Calculated values of change in volume per atom, substitution energy and distance to the site's neighbours for strontium-doped crystals

The following table gives calculated values of the change in volume per atom, substitution energy and distance to the site's neighbours for 18 strontium-doped crystals. All calculations were carried out with PET-OMAD-S in UPET.

| crystal | crystal structure | defect | change in volume (%) | substitution energy (eV) | mean distance to neighbours (Å) |
|---|---|---|---|---|---|
| LaScO3 | Pnma | Sr-doped, cell of 40 atoms | -0.291 | 0.0 | 2.63 |
| LaYAl2O6 | Imm2 | Sr-doped, cell of 40 atoms | -0.579 | -0.3 | 2.68 |
| LaAlO3 | R-3c | Sr-doped, cell of 40 atoms | -0.363 | -0.4 | 2.70 |
| YB2C2 | P4/mbm | Sr-doped, cell of 40 atoms | 1.656 | 1.2 | 2.75 |
| K2NbSbO6 | Pmm2 | Sr-doped, cell of 40 atoms | 0.910 | -2.9 | 2.76 |
| Y4As2S3 | P-6m2 | Sr-doped, cell of 27 atoms | 1.611 | 0.8 | 2.80 |
| BaTaO3 | cubic perovskite | Sr-doped, cell of 40 atoms | -0.513 | 0.1 | 2.85 |
| YRu3B2 | Cmmm | Sr-doped, −1.6% biaxial strain in the (10-10) plane, cell of 36 atoms | 0.549 | 1.7 | 3.12 |
| La3Si2 | P4/mbm | Sr-doped, cell of 30 atoms | 0.451 | 0.3 | 3.24 |
| CaZn2Sb2 | P-3m1 | Sr-doped, cell of 30 atoms | 1.143 | -0.1 | 3.24 |
| LaRu2P2 | I4/mmm | Sr-doped, cell of 25 atoms | 0.751 | 0.6 | 3.28 |
| LuAl2 | cubic Laves | Sr-doped, cell of 24 atoms | 2.387 | 1.1 | 3.29 |
| CaPd2Ge2 | I4/mmm | Sr-doped, cell of 25 atoms | 1.071 | 0.1 | 3.31 |
| CaPd5 | P6/mmm | Sr-doped, cell of 36 atoms | 0.548 | 0.0 | 3.32 |
| Ba5Ga5Sn | P-6m2 | Sr-doped, cell of 33 atoms | -0.697 | 0.0 | 3.50 |
| CaIn2 | P6_3/mmc | Sr-doped, cell of 36 atoms | 0.830 | 0.0 | 3.51 |
| BaFe2AsP | I4mm | Sr-doped, cell of 25 atoms | -1.302 | 0.1 | 3.58 |
| KHg2 | Imma | Sr-doped, cell of 24 atoms | -1.678 | -0.7 | 3.73 |

In this table, knowing the distance to the site's neighbours of a crystal said little about its change in volume per atom. The distance to the site's neighbours of Sr-doped LuAl2, 3.29 Å, lay close to that of Sr-doped CaPd5, 3.32 Å. Their change in volume per atom, on the other hand, was clearly different: 2.387 % against 0.548 %. Of all the crystals listed, Sr-doped KHg2 had the largest distance to the site's neighbours and Sr-doped LaScO3 the smallest. Only neutral defects were considered, with energies defined for exchange of atoms with the pure elements.